Surface energy and mean nearest-neighbour distance for a set of films that contain titanium

This table gives the surface energy and mean nearest-neighbour distance of 10 films that contain titanium. The figures were calculated, using PET-OMAD-S within UPET.

| crystal | crystal structure | film | surface energy (J/m²) | mean nearest-neighbour distance (Å) |
|---|---|---|---|---|
| TiSi(010) | Cmmm | 8.3 Å | 1.3 | 2.6181 |
| TiAlRu2(110) | P4/mmm | 10.7 Å | 2.6 | 2.5658 |
| TiPdGe(10-10) | P-62m | 15.1 Å | 1.9 | 2.5311 |
| HfTiSi4(010) | Amm2 | 3.6 Å | 2.1 | 2.4864 |
| TiPtGe(110) | half-Heusler | 4.2 Å | 1.9 | 2.4727 |
| TiPdSi2(010) | Pmc2_1 | 9.5 Å | 1.5 | 2.4189 |
| TiSnS4(110) | Imma | 12.5 Å | 0.4 | 2.3947 |
| ZrTiC2(110) | P4/mmm | 20.5 Å | 1.7 | 2.2071 |
| TiTa2N3(001) | I4/mmm | 19.5 Å | 1.0 | 2.0950 |
| TiNbCN(11-20) | R3m | 6.2 Å | 3.2 | 2.0325 |

Across the table, the surface energy does not follow the mean nearest-neighbour distance in any clear way.